Electron affinity, ionisation energy and minimum direct gap across films that contain germanium

For 12 films that contain germanium, HSE06@PBE calculations in GPAW yield the electron affinity, ionisation energy and minimum direct gap shown in the table. These calculations use structures previously relaxed with PBE.

| crystal | crystal structure | film | electron affinity (eV) | ionisation energy (eV) | minimum direct gap (eV) |
|---|---|---|---|---|---|
| SiGeO4(010) | P2_12_12 | 7.0 Å | 4.00 | 8.5 | 4.5 |
| CaMgGe(110) | half-Heusler | 14.4 Å | 2.78 | 3.9 | 1.2 |
| LiGeBO4(100) | I-4 | 9.1 Å | 3.49 | 8.6 | 5.1 |
| Si4Ge(100) | C2/m | 16.9 Å, H-capped | 3.50 | 5.0 | 1.6 |
| Ge2N2O(110) | Imm2 | 8.8 Å | 4.82 | 7.7 | 3.1 |
| Sr3Cd3Ge3Te8S4(100) | – | 13 Å, S at the surface | 4.38 | 5.7 | 1.3 |
| GeSnSe2(11-20) | R3m | 6.2 Å | 3.97 | 5.0 | 1.5 |
| MgGeP2(110) | I-42d | 4.1 Å | 4.03 | 6.1 | 2.1 |
| Na2ZnGeO4(010) | C2/m | 7.6 Å | 2.75 | 5.7 | 3.0 |
| BaGeF6(11-20) | R-3m | 7.5 Å | 2.89 | 11.0 | 8.1 |
| ZrGeO4(001) | I4_1/a | 10.7 Å | 3.27 | 8.8 | 5.6 |
| KNaGeF6(110) | F-43m | 11.7 Å | 2.63 | 10.2 | 7.6 |

In general, where the ionisation energy is higher, the minimum direct gap is larger too. One exception is Sr3Cd3Ge3Te8S4(100) compared with Si4Ge(100). Its ionisation energy is higher (5.7 eV against 5.0 eV), while its minimum direct gap is smaller (1.3 eV against 1.6 eV). BaGeF6(11-20) tops the table in minimum direct gap with 8.1 eV. CaMgGe(110) sits at the bottom with 1.2 eV.